This table brings together the minimum optical phonon frequency, maximum zone-centre phonon frequency without LO shift and formation energy of 12 crystals that contain europium. The numbers come from calculations with PET-OMat-S in UPET 0.3.1.

| crystal | structure | min. optical phonon at Γ (cm⁻¹) | max. phonon at Γ, no LO shift (cm⁻¹) | formation energy (eV/atom) |
|---|---|---|---|---|
| EuMnSb2 | I4/mmm | -31.88 | 180.60 | -0.482 |
| Eu3BiP | P-6m2 | 33.21 | 230.11 | -0.760 |
| EuCo3Ag2 | P6/mmm | 19.96 | 239.99 | 0.171 |
| KEuZn5Pd5 | Cmm2 | 47.99 | 247.45 | -0.474 |
| Eu2AlPd2 | Fdd2 | 59.60 | 302.48 | -0.756 |
| BaEuNi4P4 | C2/m | 53.89 | 340.36 | -0.801 |
| EuGa2Se2S2 | Pm | 42.20 | 354.63 | -1.073 |
| EuGeP2 | P3m1 | 28.07 | 370.37 | -0.273 |
| EuAl4 | I4/mmm | 86.04 | 379.51 | -0.303 |
| BaEuSi4 | P-3m1 | 80.39 | 402.65 | -0.419 |
| EuGeN2 | P3m1 | 93.79 | 693.10 | -0.335 |
| EuSiN2 | P3m1 | 157.18 | 979.41 | -0.671 |

EuCo3Ag2 stands out with the highest formation energy in the table (0.171 eV/atom), and EuGa2Se2S2 has the lowest formation energy (-1.073 eV/atom). In this table, the formation energy and the maximum zone-centre phonon frequency without LO shift show no clear relation to each other. Negative values in this table of phonon frequencies are imaginary frequencies, listed with a minus sign by convention. Where they appear, the structure is not stable as given.